Calculations with PW91 in FLEUR gave the Fermi velocity and density of states near the Fermi level of the 6 crystals of three elements listed here. The geometries used here came from an earlier relaxation with PBE. The mean atomic mass came from the formula alone and needed no calculation.

```
crystal  structure  mean Fermi velocity (×10⁵ m/s)  DOS within 0.2 eV of the Fermi level (states/eV per atom)  mean atomic mass (u)
LiAl2Ir    Heusler                             7.6                                                        0.4                 63.28
LuInAu2    Heusler                             9.0                                                        0.4                170.93
NbSiC2       P-4m2                             3.4                                                        0.7                 36.25
Cr2AsP       P-6m2                             3.3                                                        0.6                 52.47
FeCoPd2       Cmmm                             3.0                                                        0.9                 81.90
MoSiC2       P-4m2                             3.8                                                        0.7                 37.01
```

The crystals with the higher Fermi velocity generally had the lower density of states near the Fermi level. An exception was MoSiC2: its Fermi velocity of 3.8 ×10⁵ m/s was higher than the 3.3 ×10⁵ m/s of Cr2AsP, yet its density of states near the Fermi level, 0.7 states/eV per atom, was higher than that of Cr2AsP, 0.6 states/eV per atom.